## Formation energy, bulk modulus, density and shear modulus of crystals that contain magnesium

Listed below are formation energy, bulk modulus, density and shear modulus of 15 crystals that contain magnesium. Every value was calculated with SevenNet-0 using SevenNet.

```
crystal                structure  formation energy (eV/atom)  bulk modulus (GPa)  density (g/cm³)  shear modulus (GPa)
Ca3MgTe8                     R-3                      -0.914                33.4             4.66                  3.6
CsMgBr3                     R-3m                      -1.764                16.1             3.89                  7.3
Ba2Ca2LiMg3Zn4                Pm                      -0.153                24.9             3.59                  7.6
MgZnCd3Te5                   R3m                      -0.563                35.9             5.11                 11.1
Mg3Te2Se                   I-4m2                      -1.005                38.4             3.55                 14.0
MgZnCd3O5                     Cm                      -1.426               101.8             5.61                 26.3
Mg2Zn3Cd3O8                 P3m1                      -1.569               107.3             5.26                 28.3
MgCdPt4                      P-6                      -0.406               156.7            15.41                 30.0
Mg2Zn3Cd2O7                  R3m                      -1.644               110.3             5.07                 31.0
MgTaO3          cubic perovskite                      -2.234               198.1             6.55                 32.9
MgZnCdO3                      Cm                      -1.711               112.3             5.04                 32.9
SrCaMg2O8                    P-1                      -1.750                78.5             3.56                 33.1
MgHfTiO5                    Amm2                      -3.184               148.5             5.44                 59.4
MgTiB2O6                     R-3                      -2.721               127.0             3.36                 70.4
Mg3ZnO4                    Pm-3m                      -2.386               149.2             4.29                 81.5
```

In most cases, the shear modulus is higher where the bulk modulus is higher. Compare MgCdPt4 with SrCaMg2O8: MgCdPt4 has the higher bulk modulus, 156.7 GPa against 78.5 GPa, and still its shear modulus (30.0 GPa) is lower than that of SrCaMg2O8 (33.1 GPa). For the 9 crystals that contain oxygen, the mean shear modulus comes to 44.0 GPa. The other crystals give a mean of 12.3 GPa. Looking at the shear modulus alone, the range runs from 3.6 GPa for Ca3MgTe8 to 81.5 GPa for Mg3ZnO4.